The table below lists the formation energy and mean nearest-neighbour distance of 19 crystals that contain carbon, all calculated with PET-OMat-S in UPET.

```
crystal     structure  formation energy (eV/atom)  mean nearest-neighbour distance (Å)
Na4P3C4N         Fmm2                      0.3730                               1.8433
Si3GeC4          P3m1                     -0.0922                               1.9038
TaSi4C5          P3m1                     -0.1064                               1.9225
Si2GeC2            Cm                      0.1147                               1.9590
VInC2          P6_3mc                      0.6397                               1.9617
ZrSi5SnC5          P3                      0.3090                               2.0048
ScNi6Te2C2         Pm                     -0.0343                               2.0400
Al2CS            P3m1                     -0.4698                               2.0470
Ta3Al4C6         R-3m                     -0.3177                               2.0707
Nb3Ru3CN5        P4mm                     -0.1570                               2.1244
Si5C             P3m1                      0.2540                               2.1329
HfTi2C2N        P-3m1                     -1.2057                               2.1906
TaWC2            R-3m                     -0.1881                               2.2085
TiC           WC type                     -0.1799                               2.2125
Ta2NbW3C6          Cm                     -0.2145                               2.2219
Ta7NbC8          C2/m                     -0.6256                               2.2328
Zr5VC4          P-3m1                     -0.6223                               2.2417
Hf2CN           Fd-3m                     -1.4730                               2.2914
Zr8C3N5            Cm                     -1.5178                               2.2938
```

Where the formation energy is higher, the mean nearest-neighbour distance is mostly smaller. The tendency has exceptions, among them ZrSi5SnC5 and Si3GeC4. Although the formation energy of ZrSi5SnC5 is higher, at 0.3090 eV/atom against -0.0922 eV/atom, its mean nearest-neighbour distance is larger: 2.0048 Å against 1.9038 Å. Also at odds with the tendency are Si5C and TaSi4C5. Of the two, Si5C has the higher formation energy, at 0.2540 eV/atom against -0.1064 eV/atom for TaSi4C5, and yet its mean nearest-neighbour distance of 2.1329 Å is larger than the 1.9225 Å of TaSi4C5. Among the 5 crystals that contain nitrogen, the mean formation energy is -0.7961 eV/atom. For all the others it is -0.1095 eV/atom.